### Calculated band gap and formation energy for crystals that contain gallium

Listed are 9 crystals that contain gallium with their band gap and formation energy, as calculated in VASP 6.6.1 with PW91.

| crystal | band gap (eV) | formation energy (eV/atom) |
|---|---|---|
| GaInBi2 (P4/mmm) | 0.000 | 0.0827 |
| Ga2InAsN2 (P3m1) | 0.000 | -0.0269 |
| GaRu (CsCl type) | 0.000 | -0.2607 |
| GaCo (CsCl type) | 0.000 | -0.2747 |
| AlGa3SbP3 (Pmm2) | 0.471 | -0.3765 |
| CaAl2GaAs (P3m1) | 0.000 | -0.4358 |
| Li3GaPbTe4 (P-43m) | 0.514 | -0.5313 |
| AlGaS3 (R3c) | 1.413 | -0.7843 |
| Ga3InO6 (R3) | 1.876 | -1.8000 |

Of the crystals listed, GaInBi2 had the highest formation energy, 0.0827 eV/atom, and Ga3InO6 the lowest formation energy, -1.8000 eV/atom. In most pairs of crystals, the one with the higher formation energy had the smaller band gap. Against this tendency, AlGa3SbP3 had a higher formation energy than CaAl2GaAs (-0.3765 eV/atom and -0.4358 eV/atom) but a larger band gap (0.471 eV and 0.000 eV).

PW91 band gaps tend to be smaller than the measured ones. Calculations of this kind do not show whether all of these crystals can be made, and some of them exist only on paper.